This table contains change in volume per atom, distance to the site's neighbours and maximum gap near the Fermi level of 8 point defects in crystals that contain tantalum. The values come from r2SCAN+rVV10 calculations run in the unnamed code.

```
crystal  crystal structure                      defect  change in volume (%)  mean distance to neighbours (Å)  max. gap near the Fermi level (eV)
K3TaO8               I-42m  Cs-doped, cell of 24 atoms                   4.5                             2.87                                3.96
Ta2O5                 Pmmn                      25% Sb                  -0.5                             1.97                                2.10
TaNbO5                  Pm  Cl-doped, cell of 28 atoms                   0.7                             2.44                                2.40
LiTaO3                 R3c  Co-doped, cell of 40 atoms                  -1.4                             1.93                                1.21
ScTaO4                P2/c                    12.5% Ir                  -0.3                             1.97                                2.09
YTaO4                 C2/c  Ca-doped, cell of 24 atoms                   0.6                             2.41                                4.56
TaNO                P2_1/c                     4.17% P                   1.6                             2.36                                1.62
Ta2NiO6           P4_2/mnm  Cu-doped, cell of 36 atoms                   0.2                             2.09                                0.93
```

The maximum gap near the Fermi level ranges from 0.93 eV for Cu-doped Ta2NiO6 to 4.56 eV for Ca-doped YTaO4. Where the distance to the site's neighbours is larger, the maximum gap near the Fermi level is usually larger too. TaNO with 4.17% P and Ta2O5 with 25% Sb do not follow this tendency. TaNO with 4.17% P has the larger distance to the site's neighbours (2.36 Å against 1.97 Å), but its maximum gap near the Fermi level is smaller (1.62 eV against 2.10 eV). Similar distance to the site's neighbours does not imply similar maximum gap near the Fermi level: Cl-doped TaNbO5 (2.44 Å, 2.40 eV) and Ca-doped YTaO4 (2.41 Å, 4.56 eV) are an example.